Computed density of states near the Fermi level, distance to the site's neighbours and change in volume per atom of selected point defects in crystals that contain lithium

For 9 point defects in crystals that contain lithium, the density of states near the Fermi level, distance to the site's neighbours and change in volume per atom were calculated with PBE, using CP2K, and are summarised in the table.

| crystal | crystal structure | defect | DOS within 0.4 eV of the Fermi level (states/eV per atom) | mean distance to neighbours (Å) | change in volume (%) |
|---|---|---|---|---|---|
| LiZnSb | P4/nmm | 25% Ge, +0.5% biaxial strain in the (100) plane | 0.2 | 2.829 | -3.3 |
| LiAlSi | P4/nmm | 25% Cd | 0.2 | 2.901 | 3.1 |
| NaLiSc2Te4 | P4/mmm | 12.5% Br | 0.2 | 3.033 | -0.4 |
| LiNiO2 | I4_1/amd | 25% Ge | 0.3 | 1.945 | 3.4 |
| NaLiPt4 | F-43m | Mg-doped, cell of 24 atoms | 0.4 | 3.146 | -0.5 |
| LiFeP | P4/nmm | 12.5% Cd | 0.5 | 2.801 | 1.8 |
| Li2Fe2AsP | P4mm | 25% Mg | 0.5 | 2.787 | 1.1 |
| Li4Fe4As3P | Amm2 | 12.5% Au | 0.6 | 2.819 | 0.7 |
| Ca2LiMg | Heusler | Cu-doped, cell of 32 atoms | 0.8 | 3.289 | -1.9 |

For LiNiO2 with 25% Ge, a change in volume per atom of 3.4 % is obtained, the largest in the table. The smallest, -3.3 %, is obtained for LiZnSb with 25% Ge. A larger change in volume per atom mostly goes with a smaller distance to the site's neighbours. The tendency does not hold for LiAlSi with 25% Cd compared with Li2Fe2AsP with 25% Mg. With change in volume per atom values of 3.1 % and 1.1 %, their distances to the site's neighbours are 2.901 Å and 2.787 Å, so the distance to the site's neighbours of LiAlSi with 25% Cd is larger.